For this table we took 8 crystals with the zinc-blende structure and ran TPSS calculations in Quantum ESPRESSO to get their minimum direct gaps. Before any of this, the crystal structures had been relaxed with PBEsol. We did not compute the mean atomic mass. We just read it off the chemical formula.

| crystal | mean atomic mass (u) | minimum direct gap (eV) |
|---|---|---|
| CdS | 72.23 | 1.33 |
| LiBr | 43.42 | 5.34 |
| MgS | 28.18 | 3.70 |
| BP | 20.89 | 3.70 |
| MgO | 20.15 | 3.75 |
| SiC | 20.05 | 4.62 |
| BeO | 12.51 | 7.69 |
| BN | 12.41 | 9.27 |

We saw minimum direct gap run against mean atomic mass in the main, so that a higher mean atomic mass usually went with a smaller minimum direct gap. One exception was LiBr against BP. LiBr had the higher mean atomic mass (43.42 u against 20.89 u), yet its minimum direct gap was larger, 5.34 eV against 3.70 eV. For minimum direct gap, the range ran from 1.33 eV for CdS up to 9.27 eV for BN.